# Results for crystals that contain mercury: volume per atom and density

Using the unnamed code at the PBE level, the volume per atom and density were computed for 6 crystals that contain mercury, and the table below reports them. The mean atomic mass is taken from the chemical formula and does not depend on the calculations.

\begin{tabular}{lrrr}
\hline
crystal & volume per atom (Å³) & mean atomic mass (u) & density (g/cm³) \\
\hline
Ca3Cu2HgO6 (P2/m) & 13.16 & 45.3 & 5.72 \\
Ti2HgN2 (P4mm) & 17.11 & 64.9 & 6.30 \\
Zn3Hg3Te2Se3S (P31m) & 28.25 & 110.2 & 6.48 \\
Hg4Te3Se (P-43m) & 35.22 & 158.0 & 7.45 \\
ScHg2SbO6 (Fm-3m) & 13.25 & 66.4 & 8.32 \\
V3Hg8Pd (P4/mmm) & 20.14 & 155.3 & 12.81 \\
\hline
\end{tabular}

In general, a larger volume per atom goes along with a higher mean atomic mass in these crystals, with some exceptions. A counterexample appears with Ti2HgN2 and ScHg2SbO6: with 17.11 Å³ against 13.25 Å³, Ti2HgN2 has the larger volume per atom, and still its mean atomic mass is lower, at 64.9 u compared with 66.4 u.